Notes on density of states near the Fermi level and Fermi velocity of crystals of two elements

I ran PW91 calculations in Elk 10.4.9 for 7 crystals of two elements and collected their density of states near the Fermi level and Fermi velocity in the table below. I did not relax the structures with the method used for these numbers. They were relaxed with PBE first. The mean atomic mass column comes straight from the formula, not from the calculations.

```
crystal  structure  mean atomic mass (u)  DOS within 0.2 eV of the Fermi level (states/eV per atom)  mean Fermi velocity (×10⁵ m/s)
NiSi      P6_3/mmc                 43.39                                                      0.508                             6.8
TaAs     rock salt                127.94                                                      0.835                             5.9
MoN        WC type                 54.98                                                      0.561                             6.1
TiTa     CsCl type                114.41                                                      2.059                             3.7
TiMo2         Fmmm                 79.92                                                      1.065                             4.5
NiSi     rock salt                 43.39                                                      0.587                             8.0
TiTa          Cmmm                114.41                                                      1.823                             3.5
```

Of all entries, TiTa (CsCl type) comes out with the highest density of states near the Fermi level (2.059 states/eV per atom). The lowest density of states near the Fermi level is that of NiSi (P6_3/mmc), at 0.508 states/eV per atom. On the whole, the density of states near the Fermi level is lower where the Fermi velocity is higher. TiTa (CsCl type) and TiTa (Cmmm) go against this. TiTa (CsCl type) has the higher Fermi velocity of the two, 3.7 ×10⁵ m/s compared with 3.5 ×10⁵ m/s, but its density of states near the Fermi level, 2.059 states/eV per atom, is higher than the 1.823 states/eV per atom of TiTa (Cmmm). Among the entries, 3 crystals contain titanium. Their mean density of states near the Fermi level is 1.649 states/eV per atom, while the others average 0.623 states/eV per atom.